### Table of volume per atom and density for crystals that contain chlorine

We calculated the volume per atom and density of 9 crystals that contain chlorine with r2SCAN+rVV10, using VASP, and collected the results in this table. The mean atomic mass isn't a calculated result. It follows directly from the formula.

```
crystal	structure	volume per atom (Å³)	density (g/cm³)	mean atomic mass (u)
Tl2PbCl4	P4/mmm	32.34	5.56	108
SrCl2	R3m	30.82	2.85	53
AuSbCl4	P4/mmm	29.39	4.34	77
TlCl	CsCl type	27.38	7.27	120
YCuCl4	I-4	21.89	3.72	49
ZrHgCl6	P4/mmm	21.88	4.79	63
AgCl	rock salt	20.81	5.72	72
AgCl	Cmcm	19.82	6.00	72
LiCl	rock salt	16.15	2.18	21
```

At 7.27 g/cm³, the density of TlCl is the highest density here. The lowest density is that of LiCl, at 2.18 g/cm³. Crystals with a higher density tend to have a higher mean atomic mass as well. AgCl (Cmcm) and Tl2PbCl4 go against the trend. With 6.00 g/cm³ against 5.56 g/cm³, AgCl (Cmcm) has the higher density, yet its mean atomic mass of 72 u is lower than the 108 u of Tl2PbCl4. Why is Tl2PbCl4 less dense than AgCl (Cmcm) when its atoms are heavier? Its volume per atom is 32.34 Å³, against 19.82 Å³ for AgCl (Cmcm). Density is mean atomic mass divided by that volume, so the larger volume decides it.